Maximum gap near the Fermi level and maximum atomic spin moment for a set of point defects in crystals that contain nitrogen

Listed here are the maximum gap near the Fermi level and maximum atomic spin moment of 11 point defects in crystals that contain nitrogen, as obtained from LDA calculations run in VASP. Structural relaxation was done beforehand, with r2SCAN.

| crystal | crystal structure | defect | max. gap near the Fermi level (eV) | max. spin moment of an atom (μB) |
|---|---|---|---|---|
| ZnSiN2 | I-42d | Li-doped, cell of 32 atoms | 3.25 | 0.110 |
| YSc4N5 | C2/m | Sc vacancy (site 1 of 2), cell of 29 atoms | 0.42 | 0.136 |
| Si3Ge3N8 | Cc | N vacancy (site 6 of 8), cell of 27 atoms | 1.78 | 0.158 |
| BeSiN2 | Pna2_1 | Bi-doped, cell of 64 atoms | 2.31 | 0.160 |
| LiGe2N3 | Cmc2_1 | Sb-doped, cell of 36 atoms | 1.92 | 0.191 |
| Ta3NbN4O4 | Cm | 25% C | 1.16 | 0.235 |
| AlN | wurtzite | Li-doped, cell of 72 atoms | 3.91 | 0.309 |
| ScAl2N3 | Cm | F interstitial, cell of 37 atoms | 2.97 | 0.332 |
| Ge3N4 | P31c | Nb-doped, cell of 28 atoms | 2.24 | 0.563 |
| SiGe5N8 | Pm | Ge vacancy (site 3 of 5), cell of 27 atoms | 1.80 | 0.568 |
| MgSiN2 | Pna2_1 | V-doped, cell of 32 atoms | 2.57 | 0.885 |

In this table, the maximum atomic spin moment and the maximum gap near the Fermi level show no clear relation.